# Crystals of three elements: formation energy, net spin moment per atom and volume per atom

The table below lists the formation energy, net spin moment per atom and volume per atom of 10 crystals of three elements, as calculated with PBE+U in VASP. Unlike the other columns, the mean atomic mass is determined by the formula alone and was not calculated.

```
crystal            formation energy (eV/atom)  net moment per atom (μB)  mean atomic mass (u)  volume per atom (Å³)
Gd3WB7 (Cmcm)                           −0.50                      0.00                 66.48                  12.3
NiAu2F5 (Cmcm)                          −1.38                      0.00                 68.45                  14.5
BaV6O16 (Amm2)                          −2.33                      0.00                 30.39                  11.9
Eu3Ag3Sb4 (I-43d)                       −0.54                      0.00                126.65                  27.9
Mn2TeO4 (P2_1/c)                        −1.76                      0.00                 43.07                  15.4
V5Tl3O14 (P31m)                         −2.13                      0.00                 49.63                  16.9
Ca2V2O7 (P-1)                           −2.92                      0.00                 26.73                  13.8
TlFe3O6 (P2/c)                          −1.45                      0.00                 46.79                  13.1
V4B6O15 (R3)                            −2.71                      0.16                 20.34                  11.7
Mn9Zn3O16 (C2)                          −2.00                      0.18                 33.81                  11.4
```

The formation energy ranges from −2.92 eV/atom for Ca2V2O7 to −0.50 eV/atom for Gd3WB7. A higher formation energy is usually accompanied by a higher mean atomic mass in this table. An exception is Mn2TeO4 compared with V5Tl3O14. Its formation energy is higher: −1.76 eV/atom versus −2.13 eV/atom. Its mean atomic mass is lower: 43.07 u versus 49.63 u.